**Computed band gaps of crystals that contain zirconium**

The following table reports calculated values of the band gaps for 8 crystals that contain zirconium, obtained at the HSE06 level in VASP. The structures had been optimised beforehand with PBE, a different method from that of the present calculations. Only the mean atomic mass is independent of the calculations, being determined by the formula alone.

| crystal | band gap (eV) | mean atomic mass (u) |
|---|---|---|
| ZrSiO4 (F-43m) | 6.39 | 30.6 |
| ZrTiO4 (P2_1/c) | 3.67 | 33.8 |
| ZrTiGe2O6 (P4/mmm) | 2.19 | 38.0 |
| ZrHfTi2O8 (Cmm2) | 3.76 | 41.1 |
| BaCaZrTiO6 (F-43m) | 3.89 | 41.2 |
| Zr2HfTiO8 (P-4m2) | 3.81 | 44.7 |
| BaSrZrTiO6 (Pmmm) | 3.68 | 46.0 |
| Zr4SN4O (Cm) | 3.10 | 46.9 |

At one end of the range of band gaps stands ZrSiO4 with 6.39 eV, at the other ZrTiGe2O6 with 2.19 eV. Within this table, the band gap and the mean atomic mass show no clear relation to each other.